### Results for crystals of space group Amm2: maximum atomic spin moment and band gap

This section reports maximum atomic spin moment and band gap of 7 crystals of space group Amm2, computed with HSE06 in the unnamed code. The calculations were performed on structures previously relaxed with PBEsol.

```
crystal      max. spin moment of an atom (μB)  band gap (eV)
TiFeNiO5                                 2.07            0.0
Li12Mn4SO11                              3.15            1.5
Al3Fe2Ni3                                3.30            0.0
TiVFeO5                                  3.73            1.8
KZr2FeO6                                 3.79            2.8
RbZr2FeO6                                3.80            2.9
TiMnFeO5                                 3.91            2.1
```

There is a tendency for the maximum atomic spin moment to be larger in crystals whose band gap is larger, with some exceptions. Li12Mn4SO11 and Al3Fe2Ni3 do not follow this tendency. Li12Mn4SO11 has the larger band gap (1.5 eV against 0.0 eV), but its maximum atomic spin moment (3.15 μB) is smaller than that of Al3Fe2Ni3 (3.30 μB). Of the crystals listed, TiMnFeO5 has the largest maximum atomic spin moment, at 3.91 μB, and TiFeNiO5 the smallest, at 2.07 μB.